## Calculated Fermi velocity and density of states at the Fermi level for crystals of two elements

Below are Fermi velocity and density of states at the Fermi level for 9 crystals of two elements. The values come from PBE calculations run in VASP 6.6.1. All crystals were relaxed with PBEsol first. Mean atomic mass is a property of the formula, not a result of these runs.

```
crystal             mean atomic mass (u)  mean Fermi velocity (×10⁵ m/s)  DOS at the Fermi level (states/eV per atom)
TiTa (Cmmm)                          114                             3.7                                         1.74
TiTa (CsCl type)                     114                             3.7                                         2.10
TiTa (R-3m)                          114                             4.3                                         1.49
TiAg (P4/nmm)                         78                             3.9                                         0.59
PdSi (zinc blende)                    67                             9.9                                         0.44
TiGe (P4/nmm)                         60                             4.5                                         0.62
TiCo (P4/nmm)                         53                             2.2                                         0.98
TiNi (P4/nmm)                         53                             2.1                                         1.12
SiC (rock salt)                       20                             4.6                                         0.15
```

TiTa (CsCl type) has the highest density of states at the Fermi level in the table, 2.10 states/eV per atom. SiC has the lowest, 0.15 states/eV per atom. Mostly, the density of states at the Fermi level is higher in crystals whose mean atomic mass is higher. TiAg and TiNi go against this. TiAg has the higher mean atomic mass (78 u against 53 u), yet its density of states at the Fermi level is lower: 0.59 states/eV per atom against 1.12 states/eV per atom.